We consider 6 crystals that contain carbon. Their band gap, elastic constant C44 and elastic constant C11 were calculated at the r2SCAN+rVV10 level with the unnamed code and are listed in the table.

```
crystal,band gap (eV),C44 (GPa),C11 (GPa)
Se2C (Pa-3),2.607,4.5,12
TiC (rock salt),0.000,191.4,539
ZrC (rock salt),0.000,165.3,485
TaC (rock salt),0.000,190.8,759
CS2 (Pa-3),3.368,4.4,11
Te2C (Pa-3),1.378,3.7,12
```

The band gap and the elastic constant C11 broadly move in opposite directions: a larger band gap usually goes with a lower elastic constant C11.